The table lists the density, elastic constant C44 and transverse speed of sound of 14 crystals that contain iridium, as calculated at the MACE-MPA-0 level with MACE.

\begin{tabular}{lrrr}
\hline
crystal & density (g/cm³) & C44 (GPa) & transverse speed of sound (km/s) \\
\hline
Sr2LaIrO6 (R-3) & 6.59 & 28.9 & 2.22 \\
CoNi2IrSi8 (R-3m) & 5.93 & 51.1 & 2.83 \\
TiAl3Ir2 (P-3m1) & 9.48 & 52.0 & 2.52 \\
Ni2IrSi6 (I4/mmm) & 6.23 & 54.0 & 2.69 \\
Nb2CoIr (P4/mmm) & 11.84 & 67.2 & 2.40 \\
GaIr (CsCl type) & 15.30 & 69.9 & 1.73 \\
TiAlIr (I4mm) & 9.76 & 75.1 & 2.74 \\
TiAlIr4 (F-43m) & 14.58 & 78.4 & 2.01 \\
Hg2Ir2O7 (Fd-3m) & 10.68 & 80.8 & 2.49 \\
Pd3Ir3Si2Ge (P-6) & 13.04 & 86.5 & 2.29 \\
InPt2Ir (P4/mmm) & 17.81 & 96.1 & 2.00 \\
PdIr (P4/mmm) & 16.87 & 143.6 & 2.55 \\
Ni2Ir7 (P-31m) & 19.49 & 149.0 & 2.99 \\
TiIr3Ru3Mo (P4mm) & 14.60 & 178.6 & 3.31 \\
\hline
\end{tabular}

The density ranges from 5.93 g/cm³ for CoNi2IrSi8 to 19.49 g/cm³ for Ni2Ir7. Where the elastic constant C44 is higher, the density is mostly higher too. Not every pair fits. For Hg2Ir2O7 the elastic constant C44 is 80.8 GPa and the density is 10.68 g/cm³. For GaIr they are 69.9 GPa and 15.30 g/cm³. The density of Hg2Ir2O7 is lower, although its elastic constant C44 is higher. The mean density is 8.40 g/cm³ for the 3 crystals that contain silicon and 13.36 g/cm³ for those that do not.